Table of maximum atomic spin moments, crystals that contain nickel

The table lists maximum atomic spin moments for 7 crystals that contain nickel, calculated with PBEsol in FLEUR. Geometry came from a prior PBE relaxation. Mean atomic mass follows directly from composition and needs no calculation.

| crystal | structure | mean atomic mass (u) | max. spin moment of an atom (μB) |
|---|---|---|---|
| MnNiO2 | P2/m | 36.4 | 4.1 |
| FeNi2 | Cmcm | 57.7 | 2.8 |
| Fe3Ni5 | Pmm2 | 57.6 | 2.7 |
| Fe2NiCu | P4/mmm | 58.5 | 2.7 |
| Fe5NiGeSn | Amm2 | 66.2 | 2.3 |
| Co3Ni3Pd2 | Pm | 70.7 | 1.9 |
| CoNiCuPd | Pmm2 | 71.9 | 1.9 |

A higher mean atomic mass generally goes with a smaller maximum atomic spin moment, though not in every case. An exception: FeNi2 has a higher mean atomic mass than Fe3Ni5 (57.7 u, 57.6 u), while its maximum atomic spin moment of 2.8 μB is larger than the 2.7 μB of Fe3Ni5.